A table of c-axis product of resistivity and mean free path and c-axis Drude plasma energy for crystals of space group P4/mmm

We calculated the c-axis product of resistivity and mean free path and c-axis Drude plasma energy for 6 crystals of space group P4/mmm and collected the results in the table below. The method was r2SCAN, and the program was VASP. Before these calculations, the crystal structures had been relaxed with PBEsol. The mean atomic mass depended only on the formula, so it was not part of the calculated results.

| crystal | c-axis product of resistivity and mean free path (×10⁻¹⁶ Ω m²) | mean atomic mass (u) | c-axis Drude plasma energy (eV) |
|---|---|---|---|
| AlIn | 5.13 | 71 | 13.09 |
| PtIr | 3.54 | 194 | 9.25 |
| AuPd | 12.18 | 152 | 6.32 |
| TiTaCN | 6.88 | 64 | 7.68 |
| RhRu | 3.79 | 102 | 9.80 |
| ZrTaCN | 6.92 | 75 | 8.33 |

Next we compared the c-axis product of resistivity and mean free path with the c-axis Drude plasma energy. Crystals with a larger c-axis product of resistivity and mean free path mostly had a lower c-axis Drude plasma energy, though not in every case. Not all crystals followed this. Compared with PtIr, AlIn had a larger c-axis product of resistivity and mean free path, 5.13 ×10⁻¹⁶ Ω m² against 3.54 ×10⁻¹⁶ Ω m², and still a higher c-axis Drude plasma energy, 13.09 eV against 9.25 eV.